### Degrees of spin polarisation near the Fermi level of crystals that contain copper

Take 11 crystals that contain copper. Their degrees of spin polarisation near the Fermi level, as listed below, were obtained from PBE calculations in VASP. The mean atomic mass is the exception among the columns. It follows from the formula alone.

| crystal | structure | mean atomic mass (u) | degree of spin polarisation (%) |
|---|---|---|---|
| CoCuAg2 | P-6m2 | 84.6 | 54.9 |
| CoCu3 | P4/mmm | 62.4 | 63.6 |
| Co3Ni4Cu | P2/m | 59.4 | 73.7 |
| Al2Co2Cu | I4/mmm | 47.1 | 54.2 |
| TiCu | CsCl type | 55.7 | 4.8 |
| BeCu3O4 | Cm | 33.0 | 7.8 |
| Cs2CuF4 | I4/mmm | 57.9 | 99.5 |
| MnCoCuPd | Pmm2 | 71.0 | 60.8 |
| GdAlCu | P6_3/mmc | 82.6 | 5.6 |
| CuSnF6 | R-3 | 37.0 | 100.0 |
| Nd2CuO4 | I4/mmm | 59.4 | 94.2 |

Put the degree of spin polarisation near the Fermi level next to the mean atomic mass. No clear pattern shows up in this set.